# Calculated band gaps for crystals that contain boron

Using PySCF 2.15.1 and PW91, the band gaps were calculated for 9 crystals that contain boron. The results are tabulated below. The crystal structures used here had previously been relaxed with PBE. The mean atomic mass given in the table is derived from the composition alone. Calculations with PW91 usually underestimate band gaps relative to measurement.

```
crystal	structure	mean atomic mass (u)	band gap (eV)
AlB3N4	P-43m	14	3.69
AlBN2	P-4m2	16	3.11
B2PN	P-4m2	17	0.57
Al3BN4	P-43m	18	3.41
B4P3N	P-43m	19	0.69
Al2GaBP4	Pm	32	0.90
BAs	zinc blende	43	1.25
Zr2CrB2	P4/mbm	51	0.00
W2B	I4/mcm	126	0.00
```

Splitting the table by whether the crystals contain aluminium gives mean band gaps of 2.78 eV for those 4 and 0.50 eV for the rest. Taken as a whole, the entries with a higher mean atomic mass show a smaller band gap in most cases. One departure concerns BAs and B2PN. The mean atomic mass is 43 u for BAs and 17 u for B2PN, while the band gap is 1.25 eV and 0.57 eV respectively, so the band gap of BAs is larger despite the higher mean atomic mass.